Calculations with VASP at the PBEsol level have now been completed for 6 films with (311) faces, and the table gives their minimum direct gap and electron affinity.

```
crystal     crystal structure             film  minimum direct gap (eV)  electron affinity (eV)
SrF2(311)            fluorite           10.4 Å                     5.48                     1.4
Li2Te(311)       antifluorite           11.8 Å                     2.21                     2.5
Na2Te(311)       antifluorite            8.7 Å                     1.38                     2.5
Ge(311)               diamond  8.7 Å, H-capped                     1.42                     3.6
Si(311)               diamond  9.8 Å, H-capped                     1.34                     3.8
Sn(311)               diamond  9.9 Å, H-capped                     0.66                     4.1
```

Looking across the table, minimum direct gap tends to fall as electron affinity rises, although the trend is not strict. Against this trend, Ge(311) has a larger electron affinity than Na2Te(311) (3.6 eV and 2.5 eV), but its minimum direct gap of 1.42 eV is larger than the 1.38 eV of Na2Te(311). Ranked by electron affinity, Sn(311) stands at the top with 4.1 eV and SrF2(311) at the bottom with 1.4 eV.